For 13 crystals of space group P-6 that contain cobalt, the lattice parameter a and Young's modulus below were calculated with PET-OMat-S in UPET 0.3.1.

| crystal | a (Å) | Young's modulus (GPa) |
|---|---|---|
| Ti3Co3Si2Ge | 6.13 | 228 |
| Co6SiGe2 | 6.68 | 220 |
| Nb3Co3Si2Ge | 6.23 | 236 |
| Ta3Co3SiGe2 | 6.19 | 226 |
| Ti2Co2SiGe | 6.13 | 217 |
| Mg5Co9P7 | 9.16 | 170 |
| Mn3Co3AsP2 | 5.96 | 209 |
| Hf3Co3SiGe2 | 6.38 | 204 |
| Hf3ZnGa3Co2 | 6.83 | 165 |
| Mg5Co9As7 | 9.54 | 112 |
| Hf3Co3Si2Ge | 6.36 | 224 |
| Zr3Co3SiGe2 | 6.42 | 188 |
| Hf3Zn2Ga3Co | 6.76 | 94 |

Where the lattice parameter a is larger, the Young's modulus tends to be lower. Nb3Co3Si2Ge breaks this tendency: its lattice parameter a is larger than that of Mn3Co3AsP2 (6.23 Å against 5.96 Å), yet its Young's modulus is higher (236 GPa against 209 GPa). The highest Young's modulus belongs to Nb3Co3Si2Ge, at 236 GPa, and the lowest Young's modulus to Hf3Zn2Ga3Co, at 94 GPa.